This page lists the Young's modulus, mean nearest-neighbour distance and transverse speed of sound of 20 crystals that contain antimony. I calculated all values with SevenNet-l3i5 in SevenNet 0.13.0.

\begin{tabular}{lrrrr}
\hline
crystal & structure & Young's modulus (GPa) & mean nearest-neighbour distance (Å) & transverse speed of sound (km/s) \\
\hline
BSbO4 & I4\_1/amd & 286.3 & 1.592 & 4.4 \\
Na3TaSb2O9 & P-3m1 & 265.1 & 2.142 & 4.3 \\
K2NbSbO6 & Amm2 & 220.5 & 2.147 & 4.3 \\
TaSbO5 & P1 & 191.4 & 1.945 & 3.4 \\
MgBiSbO6 & P4\_2nm & 171.9 & 2.041 & 3.2 \\
NbFeSb & half-Heusler & 170.8 & 2.585 & 2.8 \\
AlB2SbP2 & P3m1 & 140.1 & 2.116 & 3.8 \\
Y2NiPtSb2 & P-4m2 & 93.6 & 2.788 & 2.1 \\
B2SbN3 & Cmc2\_1 & 85.6 & 1.640 & 2.5 \\
Al5GaSbAs5 & Pm & 75.2 & 2.506 & 2.7 \\
Al3SbAs2 & C222\_1 & 68.3 & 2.543 & 2.6 \\
Li2BiSbO6 & R3 & 57.4 & 2.057 & 1.9 \\
AlGa3In2Sb3As3 & P1 & 54.5 & 2.592 & 2.0 \\
AlGa2In5Sb5P3 & Pm & 51.0 & 2.599 & 2.0 \\
AlIn5Sb2As4 & C222 & 49.4 & 2.647 & 1.9 \\
Sc5Al2Sb7 & C2/m & 46.4 & 2.878 & 1.8 \\
Ga2In3Sb3As2 & Cm & 45.8 & 2.650 & 1.8 \\
Ag3Bi2SbSe6 & P-3m1 & 42.0 & 2.903 & 1.4 \\
GaInSb2 & P3m1 & 38.0 & 2.747 & 1.6 \\
BaNa2CdSb2 & Pmc2\_1 & 19.6 & 3.154 & 1.2 \\
\hline
\end{tabular}

As a rule, the higher the Young's modulus, the higher the transverse speed of sound, although the trend is not strict. One exception is MgBiSbO6: its Young's modulus is higher than that of AlB2SbP2 (171.9 GPa against 140.1 GPa), yet its transverse speed of sound is lower (3.2 km/s against 3.8 km/s). Of the entries, 6 contain oxygen. Their mean transverse speed of sound is 3.6 km/s, while the other crystals come to 2.2 km/s.